# Summary of volume per atom, formation energy and density for crystals of four elements

Calculations with MACE-MPA-0 in MACE were carried out for 7 crystals of four elements, and the resulting volume per atom, formation energy and density are collected below. The column of mean atomic mass is derived from the chemical formula alone.

| crystal | volume per atom (Å³) | mean atomic mass (u) | formation energy (eV/atom) | density (g/cm³) |
|---|---|---|---|---|
| LaB2ClO4 (P-1) | 14.045 | 32.5 | -2.882 | 3.84 |
| MgHfTiO5 (Amm2) | 12.646 | 41.3 | -3.312 | 5.43 |
| Sr2TiRuO6 (Fm-3m) | 12.495 | 42.0 | -2.617 | 5.58 |
| Lu2ScTaO7 (Ama2) | 12.454 | 62.5 | -3.573 | 8.34 |
| Ba10Al10InBi (Pmm2) | 32.836 | 89.4 | -0.344 | 4.52 |
| TaCuRh3W (R3m) | 14.820 | 122.8 | 0.035 | 13.76 |
| Pb5TeSeS3 (R3m) | 29.381 | 133.9 | -0.515 | 7.57 |

Of the crystals listed, TaCuRh3W has the highest formation energy, at 0.035 eV/atom, and Lu2ScTaO7 the lowest, at -3.573 eV/atom. Crystals with a higher formation energy tend to have a larger volume per atom as well, though not without exceptions. An exception is seen for Sr2TiRuO6 and LaB2ClO4: Sr2TiRuO6 has the higher formation energy of the two (-2.617 eV/atom against -2.882 eV/atom), yet its volume per atom is smaller (12.495 Å³ against 14.045 Å³). The 4 crystals that contain oxygen have a mean formation energy of -3.096 eV/atom, the others one of -0.275 eV/atom.